## Table of work function and density of states near the Fermi level: films with (111) faces that contain platinum

Below are the work function and density of states near the Fermi level of 8 films with (111) faces that contain platinum, as calculated using PBEsol in GPAW.

| crystal | crystal structure | film | work function (eV) | DOS within 0.2 eV of the Fermi level (states/eV per atom) |
|---|---|---|---|---|
| Ag3Pt(111) | Cu3Au type | 9.3 Å | 4.9 | 0.28 |
| In2Pt3Sn4(111) | – | 11 Å, In at the surface | 4.2 | 0.44 |
| Fe2Ni3Pt3(111) | – | 8 Å, Pt at the surface | 5.5 | 0.75 |
| ZnGaPt6(111) | – | 9 Å, Ga at the surface | 5.1 | 0.85 |
| ZnAlPt6(111) | – | 9 Å, Al at the surface | 5.2 | 0.86 |
| LiZnPt6(111) | – | 9 Å, Li at the surface | 5.0 | 0.96 |
| Ni3Pt(111) | Cu3Au type | 8.3 Å | 5.3 | 1.63 |
| Pd2Pt(111) | – | 13 Å, Pt at the surface | 5.9 | 2.16 |

- A higher density of states near the Fermi level tends to go with a larger work function, although not in every case.
- Compare LiZnPt6(111) with Fe2Ni3Pt3(111): density of states near the Fermi level 0.96 states/eV per atom against 0.75 states/eV per atom, work function 5.0 eV against 5.5 eV. Here the higher density of states near the Fermi level comes with a smaller work function, contrary to the tendency.
- The work function ranges from 4.2 eV for In2Pt3Sn4(111) to 5.9 eV for Pd2Pt(111).